### Computed values of band gaps for crystals of space group R3m that contain arsenic

In the table that follows, 8 crystals of space group R3m that contain arsenic are listed together with their band gaps, as calculated with r2SCAN in VASP 6.6.1. The structures used here had previously been relaxed with rev-vdW-DF2. It should be borne in mind that the mean atomic mass is determined by the chemical formula alone and was not calculated.

```
crystal	mean atomic mass (u)	band gap (eV)
GePbSbAs	119.1	0.00
GePbBiAs	140.9	0.00
SiPbAsP	85.3	0.00
SnPbAsP	108.0	0.34
GaInAsCl	73.7	1.14
AlInAsCl	63.0	1.39
ScInAsCl	67.5	1.52
Pb3AsPO8	65.8	3.54
```

Crystals with a larger band gap tend to have a lower mean atomic mass. An exception is provided by SnPbAsP and SiPbAsP. The band gap is larger for SnPbAsP, at 0.34 eV compared with 0.00 eV, yet the mean atomic mass of SnPbAsP is higher, at 108.0 u compared with 85.3 u.